## Sommerfeld coefficient and maximum instantaneous d-shell moment of crystals that contain cobalt: calculated values

Below, 7 crystals that contain cobalt are listed together with their Sommerfeld coefficient and maximum instantaneous d-shell moment, which were obtained from PBEsol+DMFT calculations in w2dynamics 1.1.5 on the bands of Quantum ESPRESSO 7.5. All calculations were performed on structures previously relaxed with PBEsol. The DMFT results are for the paramagnetic state at 600 K.

```
crystal    structure  Sommerfeld coefficient γ (mJ/(K²·mol of atoms))  max. instantaneous moment of a d shell (μB)
FeCo            Amm2                                            7.051                                        1.958
Co5Pd3          Amm2                                           29.798                                        1.817
FeCo3B4           Pm                                            3.857                                        1.763
Co3As          Pm-3n                                           17.048                                        1.550
LaCo2Ge2      I4/mmm                                            2.416                                        1.434
Co2ReSi      Heusler                                            5.108                                        1.431
CaCoNiSi2      I-4m2                                            2.317                                        1.373
```

The largest maximum instantaneous d-shell moment in the table is found for FeCo (1.958 μB), the smallest for CaCoNiSi2 (1.373 μB). A tendency is seen for the maximum instantaneous d-shell moment to rise with the Sommerfeld coefficient: a larger Sommerfeld coefficient mostly goes with a larger maximum instantaneous d-shell moment. This tendency is not followed by Co5Pd3 and FeCo. Although Co5Pd3 has the larger Sommerfeld coefficient (29.798 mJ/(K²·mol of atoms), compared with 7.051 mJ/(K²·mol of atoms) for FeCo), its maximum instantaneous d-shell moment of 1.817 μB is smaller than the 1.958 μB of FeCo.